Here are the maximum shift of a host atom and density of states near the Fermi level of 10 point defects in crystals that contain tin. None of these values is taken from experiment: each comes from my own r2SCAN+rVV10 calculation in the unnamed code.

| crystal | crystal structure | defect | max. shift of a host atom (Å) | DOS within 0.4 eV of the Fermi level (states/eV per atom) |
|---|---|---|---|---|
| TaSn2 | I4/mcm | Sn-on-Ta antisite, cell of 24 atoms | 0.183 | 0.51 |
| Ni4CuAuSn2 | R-3m | Au-on-Ni antisite (next to 1 Au, 3 Cu, 6 Ni and 4 Sn), cell of 32 atoms | 0.160 | 0.46 |
| Sn3Te4 | R-3m | Te interstitial, cell of 29 atoms | 0.318 | 0.42 |
| LiMg14Sn | Amm2 | Li-on-Mg antisite (site 7 of 7), cell of 32 atoms | 0.030 | 0.35 |
| CuAu5Sn6 | P-3m1 | Sn vacancy (site 1 of 3), cell of 35 atoms | 0.097 | 0.34 |
| Sn2TeSeS2 | P3m1 | H interstitial, cell of 37 atoms | 0.294 | 0.22 |
| GeSn5C4 | R3m | C vacancy (site 1 of 4), cell of 29 atoms | 1.293 | 0.18 |
| MoSnSe2S2 | P3m1 | Se-on-Sn antisite (next to 6 Se), cell of 36 atoms | 0.346 | 0.17 |
| Si3Ge4Sn | P3m1 | Si interstitial, cell of 33 atoms | 1.979 | 0.10 |
| Si2GeSnC2 | P3m1 | Ge vacancy (site 2 of 2), cell of 47 atoms | 1.851 | 0.08 |

In most cases, the crystal with the higher density of states near the Fermi level has the smaller maximum shift of a host atom. Not every pair follows this. For the Sn-on-Ta antisite in TaSn2 the density of states near the Fermi level is 0.51 states/eV per atom and for the Li-on-Mg antisite in LiMg14Sn it is 0.35 states/eV per atom, so the Sn-on-Ta antisite in TaSn2 has the higher density of states near the Fermi level, yet the maximum shift of a host atom of the Sn-on-Ta antisite in TaSn2, 0.183 Å, is larger than that of the Li-on-Mg antisite in LiMg14Sn, 0.030 Å. Likewise, the Te interstitial in Sn3Te4 has a higher density of states near the Fermi level than the Sn vacancy in CuAu5Sn6 (0.42 states/eV per atom against 0.34 states/eV per atom), but I find its maximum shift of a host atom to be larger: 0.318 Å against 0.097 Å. I average the density of states near the Fermi level separately: 0.12 states/eV per atom for the 3 crystals that contain germanium, and 0.35 states/eV per atom for the rest. I find the highest density of states near the Fermi level for the Sn-on-Ta antisite in TaSn2 (0.51 states/eV per atom) and the lowest for the Ge vacancy in Si2GeSnC2 (0.08 states/eV per atom).